Calculated band gap and bulk modulus of crystals that contain selenium

Included here are 12 crystals that contain selenium, each with its band gap and bulk modulus. The calculations were carried out in the unnamed code at the rVV10 level.

```
crystal      structure  band gap (eV)  bulk modulus (GPa)
W3MoSe8          P-6m2           0.85                51.1
Ga2SeS              Cm           0.69                33.0
Pt4SeS3O4         P3m1           0.49                80.6
Bi2TeSe2          R-3m           0.45                37.6
HfSe2        CdI2 type           0.43                35.9
ZrTiSe3S3           Pm           0.42                41.0
Ga4TeSe3            Pm           0.16                28.9
Ti4Te3Se3S2       P3m1           0.00                37.2
Ti2TeSe2S         P3m1           0.00                37.0
GeSe         NiAs type           0.00                53.8
NbSbSe4          P-6m2           0.00                38.2
TaSe2        CdI2 type           0.00                43.0
```

Within this table, bulk modulus and band gap show no clear relationship. For Bi2TeSe2 and NbSbSe4, the bulk modulus is much the same, 37.6 GPa as against 38.2 GPa. The band gap is not: 0.45 eV for Bi2TeSe2 and 0.00 eV for NbSbSe4.